This table reports calculated electron affinity and band gap for 10 films that contain oxygen. The calculations used HSE03 in VASP 6.6.1. Before these calculations, all structures were relaxed with PBEsol.

| crystal | crystal structure | film | electron affinity (eV) | band gap (eV) |
|---|---|---|---|---|
| SrMgTi2O6(0001) | – | 9 Å, Sr at the surface | 0.8 | 3.154 |
| ZrHfO4(110) | I4_1/a | 7.1 Å | 1.8 | 4.935 |
| HfO2(001) | rutile | 8.0 Å | 1.8 | 4.296 |
| La2Si3N4O3(100) | P-42_1m | 7.8 Å | 1.9 | 2.514 |
| MgTiO3(0001) | R-3 | 18.5 Å | 1.9 | 4.988 |
| MgTi2SnO6(0001) | – | 9 Å, Sn at the surface | 2.6 | 3.770 |
| Sc2O3(0001) | – | 7 Å, O at the surface | 3.0 | 6.364 |
| ZrTiO4(100) | I-4m2 | 5.8 Å | 3.6 | 3.907 |
| SnSiO4(100) | P-42_1m | 8.9 Å | 5.3 | 3.443 |
| TiSiO4(100) | Cmmm | 15.6 Å | 6.3 | 2.196 |

In this set, band gap and electron affinity do not appear to be related in any clear way. The smallest electron affinity in the table is that of SrMgTi2O6(0001) (0.8 eV), and the largest electron affinity is that of TiSiO4(100) (6.3 eV).